Below are Poisson's ratio, Debye temperature and volume per atom of 20 crystals that contain gold, all computed with PET-MAD-S 1.6 in UPET.

```
crystal         structure  Poisson's ratio  elastic Debye temperature (K)  volume per atom (Å³)
Cs4Au4I3Br9          Amm2           0.3421                          99.01                  36.6
K4AgAuSb2            C2/m           0.3245                         127.36                  34.0
Zn2Au3               R-3m           0.4261                         140.48                  16.5
NaAuSe           P6_3/mmc           0.3660                         152.67                  23.0
SrAu2SiS4            I222           0.3495                         159.64                  23.7
CuAuPdSn2            P3m1           0.4062                         169.07                  18.9
Ga2Au        antifluorite           0.3996                         175.15                  18.8
CaCuAuSn2            P2/m           0.3617                         192.17                  22.9
AuPt3          Cu3Au type           0.3997                         192.92                  15.8
CaCuAuSn2            P2/c           0.3567                         194.41                  22.8
ZnGaAuSe3              Cm           0.3322                         202.13                  24.0
Cu3AuSn4             Pmma           0.3491                         215.88                  19.9
Cu3AuSn4             C2/m           0.3506                         217.05                  19.8
Li4AgAuSb2          P-4m2           0.3137                         230.69                  17.9
NaAuS2           I4_1/amd           0.3073                         231.57                  19.7
InAuPd2            P4/mmm           0.3363                         244.87                  16.7
Mg2AgAu            P4/mmm           0.3260                         246.12                  17.6
Ga2Au2SeS3             Pm           0.3086                         255.62                  19.2
Ca2AuP            Heusler           0.2599                         272.11                  22.5
ZrAlAu               Imma           0.2601                         340.42                  17.9
```

A higher Debye temperature tends to go with a lower Poisson's ratio. Against this tendency, the Debye temperature of AuPt3 exceeds that of Cs4Au4I3Br9 (192.92 K against 99.01 K), while its Poisson's ratio is higher: 0.3997 against 0.3421. Of all entries, Zn2Au3 has the highest Poisson's ratio (0.4261) and Ca2AuP the lowest (0.2599).